Band gaps for a set of crystals of space group Cm that contain sulfur

The band gaps in the following table are calculated values. They were obtained with PBE in VASP for 13 crystals of space group Cm that contain sulfur. The mean atomic mass follows from the formula of each crystal, so it is not a calculated result.

| crystal | band gap (eV) | mean atomic mass (u) |
|---|---|---|
| Be4S | 0.00 | 13.6 |
| Zr2S3 | 0.00 | 55.7 |
| CsLiCr2Te2S3 | 0.00 | 66.1 |
| Sn2PbS3 | 0.05 | 90.1 |
| Cd2S | 0.25 | 85.6 |
| Sn4SeS3 | 0.62 | 81.2 |
| Sn3PbS4 | 0.64 | 86.4 |
| PbS | 0.64 | 119.6 |
| Cd4S3 | 0.80 | 78.0 |
| CdS | 0.91 | 72.2 |
| Ta2SN4 | 1.90 | 64.3 |
| ZnBe2SO3 | 2.53 | 23.4 |
| Zn9BeCd2S12 | 3.00 | 50.3 |

For these crystals, knowing the band gap tells you little about the mean atomic mass. On average, the band gap is 1.84 eV for the 3 crystals that contain beryllium. For the remaining crystals it is 0.58 eV. Whether all of these crystals can be made is not something these calculations can show. Some exist only as computed structures.